This screening covered 7 crystals of four elements. Their elastic constant C12 and formation energy were computed with PBE in CP2K and are collected in the table. The mean atomic mass column needs no calculation, since it is fixed by the formula of each crystal.

```
crystal             mean atomic mass (u)  C12 (GPa)  formation energy (eV/atom)
YTi2NbO8 (I-4)                      33.8        167                      -3.008
YSc2InN4 (P4/mmm)                   43.7        102                      -1.237
PbSbPO6 (P312)                      50.7        113                      -1.366
ZnHgSiS4 (I-4)                      60.3         24                      -0.588
ZnHgSiSe4 (I-4)                     87.1         17                      -0.450
ZrTiPd2Sn2 (P-4m2)                  98.2         72                      -0.610
ZnHgSiTe4 (I-4)                    114.9         13                      -0.196
```

In this table the ranking by elastic constant C12 is the exact opposite of the ranking by formation energy, for every crystal. The elastic constant C12 falls without a break along ZnHgSiS4 24 GPa, ZnHgSiSe4 17 GPa, ZnHgSiTe4 13 GPa, where one element is replaced by the one below it in the periodic table. Calculations of this kind do not show whether all of these crystals can be made, and some of them exist only on paper.